**Point defects in crystals that contain aluminium: change in volume per atom and distance to the site's neighbours**

The table lists the change in volume per atom and distance to the site's neighbours of 8 point defects in crystals that contain aluminium. All values were calculated with MACE-MPA-0+D3(BJ) in MACE.

| crystal | crystal structure | defect | change in volume (%) | mean distance to neighbours (Å) |
|---|---|---|---|---|
| Al4Se3S | P3m1 | Pb-doped, +3% biaxial strain in the (0001) plane, cell of 32 atoms | 1.20 | 2.7313 |
| AlGaIn2Sb4 | P-4m2 | Ge-doped, cell of 32 atoms | 0.37 | 2.7069 |
| AlCl3 | C2/m | 25% Zn, −1.5% biaxial strain in the (001) plane | −1.01 | 2.4226 |
| Al2GaInO6 | R3 | Pb-doped, cell of 40 atoms | 3.73 | 2.2170 |
| AlGa2N3 | P3m1 | 16.7% Sn | 2.58 | 2.0836 |
| Al2PN | R3m | 6.25% O | 0.50 | 2.0809 |
| Al2O3 | R-3c | F-doped, cell of 40 atoms | 0.88 | 2.0627 |
| AlGa3O6 | R3 | 8.33% Ge | 0.00 | 1.9454 |

No clear trend links the change in volume per atom to the distance to the site's neighbours here. The distance to the site's neighbours of Pb-doped Al4Se3S is the largest in this set, at 2.7313 Å. At the other end, AlGa3O6 with 8.33% Ge has a distance to the site's neighbours of 1.9454 Å.